For 12 crystals that contain lanthanum, the table gives the minimum direct gaps as calculated with HSE06@PBE in GPAW. The structures used here are those relaxed with PBE. Unlike the other columns, the mean atomic mass is fixed by the chemical formula.

```
crystal,structure,minimum direct gap (eV),mean atomic mass (u)
Li3LaSeC,P3m1,2.727,41.79
LaLuAl2O6,Pmma,6.141,46.38
CsLaNb2O7,P4/mmm,3.777,51.78
LaLuNb2O8,C2,5.746,52.31
La2LuAlO6,P3m1,4.177,57.58
Ba2LaNbO6,Fm-3m,4.875,60.25
La5YO9,P3m1,5.782,61.83
NaLaSeO,R3m,2.995,64.22
LaLuTa2O8,P2,6.111,66.98
Ba2LaTaO6,R-3,5.527,69.05
Ba2LaTaO6,C2/m,5.473,69.05
La4S5O,Cm,3.763,73.19
```

For these crystals, the minimum direct gap gives no clear indication of the mean atomic mass. In the table, LaLuAl2O6 has the largest minimum direct gap, at 6.141 eV, and Li3LaSeC has the smallest minimum direct gap, at 2.727 eV. The minimum direct gap is almost equal for CsLaNb2O7 and La4S5O, at 3.777 eV and 3.763 eV. Their mean atomic mass differs clearly: 51.78 u against 73.19 u.